The distance to the site's neighbours, change in volume per atom and substitution energy of cobalt-doped crystals that contain molybdenum

The table below lists the distance to the site's neighbours, change in volume per atom and substitution energy of 6 cobalt-doped crystals that contain molybdenum. All values were calculated with PBEsol in the unnamed code.

```
crystal   crystal structure                      defect  mean distance to neighbours (Å)  change in volume (%)  substitution energy (eV)
CsLiMoO4              F-43m  Co-doped, cell of 28 atoms                            1.882                   0.9                     4.402
CrMo3N4               P-3m1  Co-doped, cell of 32 atoms                            2.092                   0.4                     1.327
PtMo3                 Pm-3n  Co-doped, cell of 32 atoms                            2.712                  −0.9                     0.787
Ir3Mo              P6_3/mmc  Co-doped, cell of 24 atoms                            2.686                  −1.0                     0.412
Ru6WMo                P-6m2  Co-doped, cell of 24 atoms                            2.665                  −1.0                     0.057
NiMoP                 P-62m  Co-doped, cell of 27 atoms                            2.553                  −0.1                    −0.244
```

In this table, a larger distance to the site's neighbours mostly goes along with a smaller change in volume per atom. This does not hold for Co-doped PtMo3 and Co-doped Ru6WMo. Although Co-doped PtMo3 has the larger distance to the site's neighbours of the two (2.712 Å against 2.665 Å), its change in volume per atom is larger, at −0.9 % against −1.0 %. The defect energies are given for neutral defects, with atoms exchanged with the pure elements.